Table of birefringence, refractive index and band gap for crystals that contain sulfur

Below, the birefringence, refractive index and band gap are listed for 8 crystals that contain sulfur. These values were obtained from calculations with r2SCAN+D3(BJ) in the unnamed code. Before these calculations, the structures were relaxed with r2SCAN. The mean atomic mass is not a result of the calculations but follows directly from the formula.

| crystal | structure | birefringence, extraordinary less ordinary index | long-wavelength refractive index | mean atomic mass (u) | band gap (eV) |
|---|---|---|---|---|---|
| Zn2BeSe2S | P3m1 | 0.0095 | 2.4 | 54.96 | 2.53 |
| Ga2TeS2 | I4_1md | -0.0823 | 2.4 | 66.23 | 2.48 |
| Lu2S3 | R-3c | -0.0152 | 2.4 | 89.22 | 2.86 |
| Y2CdS4 | spinel | 0.0000 | 2.3 | 59.78 | 1.58 |
| ZnS | R3m | 0.0189 | 2.3 | 48.72 | 2.76 |
| Na3SbS4 | I-43m | 0.0000 | 2.1 | 39.87 | 2.43 |
| KNa2SbS4 | I-42m | -0.0100 | 2.0 | 41.88 | 2.50 |
| K3SbS4 | I-43m | 0.0000 | 1.9 | 45.91 | 2.66 |

The mean refractive index is 2.0 among the 3 crystals that contain antimony and 2.4 among the others. Where the mean atomic mass is higher, the refractive index is mostly higher too. This does not hold for K3SbS4 and Na3SbS4. The mean atomic mass of K3SbS4 is higher (45.91 u against 39.87 u), but its refractive index is lower, at 1.9 against 2.1.